# Table of maximum atomic spin moment and maximum shift of a host atom: antimony vacancies

The table below lists the maximum atomic spin moment and maximum shift of a host atom of 11 antimony vacancies, as calculated with r2SCAN in VASP 6.6.1.

| crystal | crystal structure | defect | max. spin moment of an atom (μB) | max. shift of a host atom (Å) |
|---|---|---|---|---|
| BSbO4 | I-4 | Sb vacancy, cell of 23 atoms | 1.02 | 0.8 |
| Al3GaSb2As2 | Pm | Sb vacancy (site 1 of 2), cell of 31 atoms | 0.21 | 0.6 |
| Al2GaSb2As | Imm2 | Sb vacancy, cell of 29 atoms | 0.20 | 0.7 |
| Sb2S3 | – | Sb vacancy (3-fold site), sheet, cell of 29 atoms | 0.19 | 1.2 |
| BiSbS3 | – | Sb vacancy, sheet, cell of 19 atoms | 0.16 | 0.6 |
| Al3SbP2 | Cc | Sb vacancy, cell of 35 atoms | 0.12 | 0.8 |
| Al4Sb2AsP | R3m | Sb vacancy (site 1 of 2), cell of 31 atoms | 0.08 | 0.4 |
| Al3SbAsP | P3m1 | Sb vacancy, cell of 23 atoms | 0.08 | 0.4 |
| Al7Sb2As2P3 | R3m | Sb vacancy (site 1 of 2), cell of 55 atoms | 0.07 | 0.4 |
| Y3Au3Sb4 | I-43d | Sb vacancy, cell of 39 atoms | 0.05 | 0.1 |
| Na3Sb | P6_3/mmc | Sb vacancy, cell of 23 atoms | 0.02 | 0.5 |

On the whole, the maximum atomic spin moment is larger where the maximum shift of a host atom is larger, though the tendency is not without exceptions. An exception is the Sb vacancy in Al3SbP2: its maximum shift of a host atom is larger than that of the Sb vacancy in Al3GaSb2As2 (0.8 Å against 0.6 Å), yet its maximum atomic spin moment is smaller (0.12 μB against 0.21 μB). Looking down the column for maximum shift of a host atom, we find the largest value for the Sb vacancy in Sb2S3 (1.2 Å) and the smallest for the Sb vacancy in Y3Au3Sb4 (0.1 Å).